For this numerical experiment the volume per atom, band gap and effective electron mass of 10 crystals that contain oxygen were calculated with PBE+rVV10L, using VASP 6.6.1, and the results are collected in the following table.

```
crystal           volume per atom (Å³)  band gap (eV)  electron mass (mₑ)
Si3GeO8 (C2/m)                    8.38          3.615               0.418
Hf3GeO8 (C2/m)                   11.85          2.316               0.518
SiGeO4 (F-43m)                   19.50          3.781               0.472
HfSiO4 (F-43m)                   23.27          4.598               0.644
SnSiO4 (F-43m)                   22.66          2.803               0.474
Ti2N2O (Cmc2_1)                  16.53          2.095               0.952
Sr2TiPbO6 (P4mm)                 14.70          0.578               0.321
ZrO2 (fluorite)                  11.09          3.315               0.807
HfO2 (fluorite)                  10.80          3.768               0.833
HgO (P3_121)                     17.10          1.167               1.861
```

The volume per atom of HfSiO4, 23.27 Å³, is the largest in the set, whereas that of Si3GeO8, 8.38 Å³, is the smallest. In the present set, the volume per atom varies without any clear dependence on the band gap.

For SiGeO4 the band gap is 3.781 eV and for HfO2 it is 3.768 eV, so the two hardly differ, yet the volume per atom amounts to 19.50 Å³ in the first case and 10.80 Å³ in the second. The mean volume per atom amounts to 18.45 Å³ among the 4 crystals that contain silicon and to 13.68 Å³ among the remaining ones.